Computed maximum zone-centre phonon frequency without LO shift, formation energy and density for crystals that contain calcium

The following table gives calculated values of maximum zone-centre phonon frequency without LO shift, formation energy and density for 13 crystals that contain calcium. The calculations were carried out in the unnamed code at the r2SCAN+D3(BJ) level. The mean atomic mass is included for comparison. It follows from the formula and is not an outcome of the calculations.

```
crystal     structure  max. phonon at Γ, no LO shift (cm⁻¹)  mean atomic mass (u)  formation energy (eV/atom)  density (g/cm³)
CaMgH4O4         C2/m                                  3827                  13.2                       -1.95             2.39
SrCa2F6        I4/mmm                                   417                  31.3                       -4.27             3.67
Ca2Al2Se5       P-3m1                                   476                  58.8                       -1.54             3.81
Ca2SiGeN4         I-4                                   864                  29.6                       -1.19             3.98
CaTiO3            R3c                                   842                  27.2                       -3.49             4.03
SrCaSbI        P4/mmm                                   172                  94.1                       -1.54             4.41
Sr2CaMoO6        I4/m                                   815                  40.7                       -2.97             4.97
Ca2ScTaO6      P4/mmm                                   849                  40.2                       -3.37             5.24
Ca2TaAlO6      P4/mmm                                   839                  38.4                       -3.32             5.57
CaBiAsO6         P312                                   670                  46.7                       -1.72             5.99
Ca2LuTaO6      P4/mmm                                   868                  53.2                       -3.23             6.48
Ca2TaTlO6      P4/mmm                                   837                  56.1                       -2.41             6.68
Ca3Ag3Bi2P        P-6                                   245                  99.2                       -0.73             7.00
```

The maximum zone-centre phonon frequency without LO shift spans a range from 172 cm⁻¹ for SrCaSbI up to 3827 cm⁻¹ for CaMgH4O4. The mean atomic mass and the maximum zone-centre phonon frequency without LO shift broadly move in opposite directions, so that crystals whose mean atomic mass is higher usually have a lower maximum zone-centre phonon frequency without LO shift. An exception to the trend appears when Ca2LuTaO6 is compared with SrCa2F6. The mean atomic mass of Ca2LuTaO6, 53.2 u, is higher than that of SrCa2F6, 31.3 u, and still its maximum zone-centre phonon frequency without LO shift is higher, 868 cm⁻¹ against 417 cm⁻¹.